### Computed density of states near the Fermi level, density and mean nearest-neighbour distance for crystals that contain tin

This table holds calculated density of states near the Fermi level, density and mean nearest-neighbour distance for 12 crystals that contain tin, obtained with PBEsol in VASP. The mean atomic mass needed no calculation beyond the formula. Some of these crystals exist only on paper, and the calculations did not show whether all of them can be made.

\begin{tabular}{lrrrr}
\hline
crystal & DOS within 0.2 eV of the Fermi level (states/eV per atom) & density (g/cm³) & mean nearest-neighbour distance (Å) & mean atomic mass (u) \\
\hline
Ni2AgSn (Heusler) & 0.54 & 10.129 & 2.64 & 85.99 \\
TiTaSn2O6 (Pmm2) & 0.35 & 7.324 & 2.03 & 56.22 \\
Cd3Ag2Sn (C2/m) & 0.32 & 9.284 & 2.98 & 111.95 \\
GeSn3C2 (P3m1) & 0.27 & 6.417 & 2.26 & 75.46 \\
LaRhSn (P-62m) & 0.69 & 8.967 & 2.89 & 120.18 \\
NiCuSn2O6 (R3) & 0.41 & 6.787 & 2.04 & 45.57 \\
SnBiSbSe4 (R3m) & 0.31 & 7.015 & 2.84 & 109.33 \\
GaHgSn2O6 (R3) & 0.11 & 8.079 & 2.07 & 60.37 \\
GaCuSn (I4mm) & 0.39 & 7.783 & 2.70 & 83.99 \\
Si3Sn2Pb3 (P3m1) & 0.16 & 6.374 & 2.63 & 117.91 \\
Sn5Bi3 (R3m) & 0.50 & 8.561 & 3.11 & 152.56 \\
CuAuPd4Sn2 (Amm2) & 0.41 & 12.108 & 2.74 & 115.45 \\
\hline
\end{tabular}

Where the mean nearest-neighbour distance was larger, the mean atomic mass was usually higher too. SnBiSbSe4 and Si3Sn2Pb3 went against this. SnBiSbSe4 had the larger mean nearest-neighbour distance, 2.84 Å against 2.63 Å, but its mean atomic mass, 109.33 u, was lower than the 117.91 u of Si3Sn2Pb3. Of all entries, the mean nearest-neighbour distance was largest for Sn5Bi3 (3.11 Å) and smallest for TiTaSn2O6 (2.03 Å).